# Computed density and mean nearest-neighbour distance for crystals of space group Cm

The table lists the density and mean nearest-neighbour distance of 21 crystals of space group Cm, calculated with PET-OMAD-S in UPET. Mean atomic masses follow directly from the formulas and are not calculation results.

```
crystal,mean atomic mass (u),density (g/cm³),mean nearest-neighbour distance (Å)
MgCdTe2,97.98,4.813,2.79
AlGaIn2Sb3As,95.82,5.301,2.61
Ga5InSb5As,95.60,5.586,2.60
Ga3In2SbAs4,86.03,5.503,2.50
MgCd2Hg3S6,86.94,5.865,2.50
Ge9Sn,77.24,5.368,2.47
AlGaIn4P6,61.82,4.351,2.46
Si3GeSn2,65.72,4.420,2.45
Si6Ge5Sn,54.20,4.072,2.39
AlGa2InP4,50.64,3.923,2.37
GaIn4BP6,60.47,4.607,2.33
Ga3B3Sb4As2,73.21,5.813,2.28
Al5BP6,27.63,2.437,2.24
SiPb2C,113.62,8.838,2.22
TaNb2W3C5,88.94,13.164,2.16
TaSi3Ge2C2,54.31,6.364,2.04
Y2HfTiO7,46.92,5.108,1.94
Sc3Al2BN6,23.64,3.291,1.83
NbVO5,31.98,4.088,1.77
Ga2SiGeO7,32.01,4.819,1.72
MgZnSi2O6,24.18,3.937,1.71
```

TaNb2W3C5 has the highest density (13.164 g/cm³) and Al5BP6 the lowest density (2.437 g/cm³). A higher density mostly goes with a higher mean atomic mass, though not in every case.

TaSi3Ge2C2 runs against this trend: its density is higher than that of MgCdTe2 (6.364 g/cm³ against 4.813 g/cm³), yet its mean atomic mass is lower (54.31 u against 97.98 u). Although the atoms of MgCdTe2 are heavier, its density is below that of TaSi3Ge2C2. Its volume per atom of 33.8 Å³, compared with 14.2 Å³ for TaSi3Ge2C2, accounts for this. The mean density is 9.455 g/cm³ among the 3 crystals that contain carbon and 4.628 g/cm³ among the rest. MgCdTe2 and Ga2SiGeO7 have nearly the same density, 4.813 g/cm³ and 4.819 g/cm³, but their mean atomic mass differs clearly, 97.98 u against 32.01 u.